The data cover 11 point defects in crystals that contain nickel. For each one the table gives the maximum gap near the Fermi level and maximum atomic spin moment. We calculated them with PBE, using VASP.

| crystal | crystal structure | defect | max. gap near the Fermi level (eV) | max. spin moment of an atom (μB) |
|---|---|---|---|---|
| Rb2NiTe2 | Immm | P-doped, cell of 35 atoms | 0.263 | 0.27 |
| NiO | R-3m | Cu-doped, cell of 28 atoms | 0.397 | 1.35 |
| AlNi2SbO6 | R3 | Al vacancy, cell of 39 atoms | 0.389 | 1.49 |
| Ni2SiO4 | spinel | Si-on-Ni antisite, cell of 28 atoms | 0.322 | 1.50 |
| ZrNiF6 | Fm-3m | In-doped, cell of 32 atoms | 1.217 | 1.53 |
| Ti2CdNiO6 | R3 | Ag-doped, cell of 40 atoms | 1.155 | 1.59 |
| NiH2SO5 | C2/c | H vacancy, cell of 35 atoms | 0.625 | 1.62 |
| K2NiF4 | I4/mmm | Mg-doped, cell of 28 atoms | 1.764 | 1.64 |
| Cs2CoNiCl6 | P-3m1 | Cs interstitial, cell of 31 atoms | 0.296 | 2.42 |
| Ni3TeO6 | R3 | Fe-doped, cell of 40 atoms | 0.340 | 3.68 |
| Ti2MnNiO6 | R3 | H interstitial, cell of 41 atoms | 0.456 | 4.21 |

Knowing the maximum gap near the Fermi level of a crystal here does not help predict its maximum atomic spin moment. The largest maximum gap near the Fermi level belongs to Mg-doped K2NiF4 (1.764 eV). The smallest maximum gap near the Fermi level belongs to P-doped Rb2NiTe2 (0.263 eV).